We look at 11 crystals of two elements. Their densities of states near the Fermi level were calculated with LDA. The code was CP2K 2026.2. Before these calculations, the structures had been relaxed with r2SCAN. The mean atomic mass does not depend on the method. It follows from the formula.

| crystal | DOS within 0.2 eV of the Fermi level (states/eV per atom) | mean atomic mass (u) |
|---|---|---|
| ZrAl3 (I4/mmm) | 0.3 | 43.04 |
| ZrAg (P4/nmm) | 0.6 | 99.55 |
| V3Pb (P6_3/mmc) | 1.4 | 90.01 |
| InAs (NiAs type) | 0.4 | 94.87 |
| NiCu6 (C2/m) | 0.4 | 62.85 |
| Si7C3 (R3m) | 0.2 | 23.26 |
| InCu2 (P6_3/mmc) | 0.2 | 80.64 |
| TiSb2 (I4/mcm) | 0.3 | 97.13 |
| TiFe (CsCl type) | 0.3 | 51.86 |
| Zr3Sn (I4/mmm) | 1.1 | 98.10 |
| La2Hg (P6_3/mmc) | 1.3 | 159.47 |

ZrAg and Zr3Sn have nearly the same mean atomic mass: 99.55 u and 98.10 u. Their density of states near the Fermi level differs clearly: 0.6 states/eV per atom against 1.1 states/eV per atom. Crystals with a higher mean atomic mass mostly have a higher density of states near the Fermi level as well. Compare ZrAg with V3Pb. ZrAg has the higher mean atomic mass: 99.55 u against 90.01 u. Its density of states near the Fermi level is lower, though: 0.6 states/eV per atom against 1.4 states/eV per atom.